## Electron affinity, ionisation energy and minimum direct gap of films that contain oxygen, calculated values

Below are 10 films that contain oxygen with their electron affinity, ionisation energy and minimum direct gap. The values were calculated with PBE, using CP2K. The crystal structures had been relaxed with PBEsol before these calculations.

| crystal | crystal structure | film | electron affinity (eV) | ionisation energy (eV) | minimum direct gap (eV) |
|---|---|---|---|---|---|
| CdSnO3(001) | Pnma | 11.0 Å | 5.89 | 6.6 | 0.753 |
| GaAgO2(11-20) | P3m1 | 6.3 Å | 5.26 | 6.1 | 0.897 |
| HfSnO4(010) | Cmmm | 13.6 Å | 5.87 | 7.5 | 1.754 |
| YGaO3(001) | C2/m | 12.0 Å | 4.67 | 6.6 | 1.895 |
| Zn2GeO4(110) | I-42d | 5.0 Å | 5.40 | 7.9 | 2.479 |
| ScNbO4(100) | Pmn2_1 | 6.8 Å | 3.59 | 6.1 | 2.524 |
| ZrHfO4(110) | I4_1/a | 5.4 Å | 2.38 | 5.3 | 2.928 |
| La2O3(11-20) | P-3m1 | 3.9 Å | 1.19 | 3.9 | 3.097 |
| Sc2O3(0001) | P-3m1 | 5.6 Å | 3.20 | 7.1 | 3.945 |
| YNbO4(001) | P2/c | 5.3 Å | 3.17 | 7.3 | 4.105 |

As a tendency, a larger electron affinity goes with a smaller minimum direct gap. An exception is Sc2O3(0001): its electron affinity is larger than that of ZrHfO4(110) (3.20 eV against 2.38 eV), yet its minimum direct gap is larger (3.945 eV against 2.928 eV). The minimum direct gap is largest for YNbO4(001) (4.105 eV) and smallest for CdSnO3(001) (0.753 eV).